### Results for films that contain nitrogen: minimum direct gap, electron affinity and ionisation energy

Calculated values of minimum direct gap, electron affinity and ionisation energy follow for 14 films that contain nitrogen. Method: rSCAN. Program: VASP. Relaxation of the structures was done first, with r2SCAN.

```
crystal         crystal structure    film  minimum direct gap (eV)  electron affinity (eV)  ionisation energy (eV)
Si2GeN4(010)               P2_1/m   4.4 Å                    0.994                   5.237                   6.145
GaB2N3(100)                  Imm2   4.1 Å                    1.497                   4.512                   5.893
Si2SnN4(010)               P2_1/m   7.6 Å                    0.291                   5.540                   5.831
GaAlN2(11-20)                P3m1   4.7 Å                    1.928                   3.759                   5.687
B2PN(11-20)                   R3m   5.8 Å                    1.460                   4.161                   5.610
Al3AsPN(11-20)               P3m1   7.3 Å                    1.675                   3.888                   5.563
InN(10-10)               wurtzite  12.4 Å                    0.347                   4.970                   5.318
AlBN2(11-20)                  R3m   7.1 Å                    2.735                   2.523                   5.073
Al2PN(100)                  P-4m2  16.0 Å                    1.546                   4.057                   5.062
AlB3P2N2(010)                  Cm   7.6 Å                    1.281                   4.007                   5.040
ScAlN2(11-20)                 R3m  11.5 Å                    2.280                   2.058                   4.306
Sc5InN6(100)                 C2/m   6.8 Å                    1.190                   2.763                   3.953
Ca2BrN(11-20)                R-3m   3.7 Å                    1.353                   1.727                   3.080
Li4HN(001)                 I4_1/a   9.8 Å                    1.347                   1.391                   2.523
```

The tendency is for the electron affinity to be larger in crystals whose ionisation energy is higher. One exception: GaAlN2(11-20) has a higher ionisation energy than InN(10-10), 5.687 eV against 5.318 eV, but a smaller electron affinity, 3.759 eV against 4.970 eV. Al3AsPN(11-20) and Al2PN(100) give one more counter-example. With the higher ionisation energy of the two, 5.563 eV against 5.062 eV, Al3AsPN(11-20) still has the smaller electron affinity: 3.888 eV against 4.057 eV. The lowest ionisation energy is that of Li4HN(001), 2.523 eV. The highest is that of Si2GeN4(010), 6.145 eV.